Below are calculated lattice parameter a and band gap for 9 crystals of space group P3m1 that contain oxygen. The values come from vdW-DF-C09 calculations run in SIESTA 5.4.2.

| crystal | a (Å) | band gap (eV) |
|---|---|---|
| LaYO3 | 3.7892 | 4.0 |
| Zn5CuO6 | 3.2325 | 0.0 |
| ZnGeO2 | 3.2593 | 0.7 |
| ZnCdO2 | 3.3976 | 0.0 |
| Zn5CdO6 | 3.2840 | 0.2 |
| ZnHgO2 | 3.3421 | 0.0 |
| MgZn2O3 | 3.2381 | 1.4 |
| Zn2CuO3 | 3.2061 | 0.0 |
| MgZn5O6 | 3.2526 | 1.2 |

Sorting by lattice parameter a leaves the band gap without a recognizable pattern.